Crystals that contain potassium: transverse speed of sound and elastic constant C33

The table lists the transverse speed of sound and elastic constant C33 of 11 crystals that contain potassium. All values were calculated with r2SCAN in VASP.

| crystal | structure | transverse speed of sound (km/s) | C33 (GPa) |
|---|---|---|---|
| KHgSb | P6_3/mmc | 1.636 | 21.33 |
| KMgBiH6 | P3m1 | 1.447 | 23.29 |
| K2PtCl4 | P4/mmm | 1.643 | 25.97 |
| K2NiCl4 | P4/mmm | 2.056 | 28.42 |
| KTlBr2 | P-3m1 | 1.225 | 30.57 |
| K5Sr2P3 | I4/mmm | 2.419 | 35.54 |
| KMgSb | P4/nmm | 2.240 | 38.42 |
| KSn2AsBr2 | P-6m2 | 1.652 | 60.99 |
| KLaZr2O6 | P4/mmm | 4.082 | 348.84 |
| KLaTi2O6 | P4/mmm | 4.652 | 353.80 |
| KLaHf2O6 | P4/mmm | 3.644 | 381.73 |

In general, a higher transverse speed of sound goes with a higher elastic constant C33, with some exceptions. Compare KHgSb and KTlBr2. The transverse speed of sound is 1.636 km/s for KHgSb and 1.225 km/s for KTlBr2. The elastic constant C33 of KHgSb, 21.33 GPa, is nevertheless lower than that of KTlBr2, 30.57 GPa.

K5Sr2P3 and KSn2AsBr2 are also an exception. K5Sr2P3 has the higher transverse speed of sound (2.419 km/s against 1.652 km/s), yet its elastic constant C33 is lower (35.54 GPa against 60.99 GPa). The series KLaTi2O6 4.652 km/s, KLaZr2O6 4.082 km/s, KLaHf2O6 3.644 km/s shows a transverse speed of sound that falls with each step down the group. Of all entries, KLaTi2O6 has the highest transverse speed of sound (4.652 km/s). KTlBr2 has the lowest (1.225 km/s).